# Results for crystals of space group P2/m that contain carbon: mean nearest-neighbour distance, lattice parameter b and lattice parameter c

For 6 crystals of space group P2/m that contain carbon, the mean nearest-neighbour distance, lattice parameter b and lattice parameter c were calculated with PBE using Quantum ESPRESSO 7.5. The results are given in the table below.

\begin{tabular}{lrrr}
\hline
crystal & mean nearest-neighbour distance (Å) & b (Å) & c (Å) \\
\hline
Hf2CN & 2.288 & 3.256 & 7.9665 \\
HfTaC2 & 2.261 & 3.221 & 7.8873 \\
TaVC2 & 2.117 & 3.064 & 7.5119 \\
ZrTaC2 & 2.268 & 3.238 & 7.9285 \\
TiTaC2 & 2.180 & 3.122 & 7.6370 \\
Si3C & 1.959 & 3.408 & 6.0923 \\
\hline
\end{tabular}

No clear relation between the mean nearest-neighbour distance and the lattice parameter b was found in this table. The lattice parameter b showed no steady trend down the group, as the series TiTaC2 3.122 Å, ZrTaC2 3.238 Å, HfTaC2 3.221 Å illustrates.